## Refractive index at 589 nm and formation energy of crystals that contain oxygen: calculated values

Below are 9 crystals that contain oxygen. Their refractive index at 589 nm and formation energy were computed at the r2SCAN level with VASP. The calculations do not produce the mean atomic mass. That value is fixed by the composition of each crystal.

\begin{tabular}{lrrr}
\hline
crystal & refractive index at 589 nm & formation energy (eV/atom) & mean atomic mass (u) \\
\hline
Ba2HfNbO6 (P4/mmm) & 1.753 & -3.4417 & 64 \\
Ba2TiTaO6 (Fm-3m) & 1.594 & -3.3681 & 60 \\
BaW2O6 (P-31m) & 1.587 & -2.4259 & 67 \\
Ta2PdO6 (P-42\_1m) & 2.903 & -2.4087 & 63 \\
Ta2PdO6 (Cmmm) & 2.074 & -2.3672 & 63 \\
HfGeO3 (cubic perovskite) & 3.139 & -2.3287 & 60 \\
Ba2CuO3 (Immm) & 2.111 & -2.2243 & 64 \\
Ca12SiSn3O4 (Im-3m) & 2.994 & -1.7689 & 46 \\
Co2CuPtO4 (P2/m) & 3.072 & -1.0897 & 55 \\
\hline
\end{tabular}

- A tendency appears when we sort by the formation energy. As the formation energy becomes higher, the refractive index at 589 nm mostly becomes higher.
- BaW2O6 and Ba2HfNbO6 run against this tendency. Although BaW2O6 has the higher formation energy (−2.4259 eV/atom, compared with −3.4417 eV/atom for Ba2HfNbO6), its refractive index at 589 nm of 1.587 is lower than the 1.753 of Ba2HfNbO6.
- Consider only the 4 crystals that contain barium. Their mean refractive index at 589 nm comes to 1.761. The remaining crystals give a mean of 2.836.
- The formation energy hardly separates Ta2PdO6 (Cmmm) from HfGeO3: −2.3672 eV/atom against −2.3287 eV/atom. The refractive index at 589 nm separates them clearly: 2.074 against 3.139.